# Results for crystals of four elements: static permittivity, electronic permittivity, longitudinal speed of sound and band gap

The following table gives the static permittivity, electronic permittivity, longitudinal speed of sound and band gap of 8 crystals of four elements. Every value in it was calculated with LDA in Quantum ESPRESSO. With LDA, calculated band gaps tend to come out smaller than measured ones.

| crystal | structure | static relative permittivity | electronic relative permittivity | longitudinal speed of sound (km/s) | band gap (eV) |
|---|---|---|---|---|---|
| SrCaBrN | P2/m | 16.6 | 5.2 | 5.0 | 1.808 |
| Be3CdSe3S | R3m | 8.9 | 6.4 | 5.3 | 2.477 |
| HfBN2Cl | I-4m2 | 15.8 | 6.1 | 5.6 | 2.895 |
| Al3GaIn2N6 | P3m1 | 30.1 | 7.0 | 8.1 | 1.823 |
| Sc2AlInN4 | P2/m | 47.7 | 8.4 | 8.5 | 1.311 |
| Mg2SiGeO6 | R3 | 9.9 | 3.4 | 8.9 | 4.957 |
| Mg2TiSiO6 | R3 | 13.4 | 4.1 | 9.3 | 3.517 |
| Sc2Al3GaN6 | P3m1 | 31.7 | 7.5 | 9.8 | 0.950 |

The longitudinal speed of sound ranges from 5.0 km/s for SrCaBrN up to 9.8 km/s for Sc2Al3GaN6. In this set, the longitudinal speed of sound and the static permittivity appear to vary independently of each other. The 3 crystals that contain aluminium have a mean longitudinal speed of sound of 8.8 km/s, the others one of 6.8 km/s.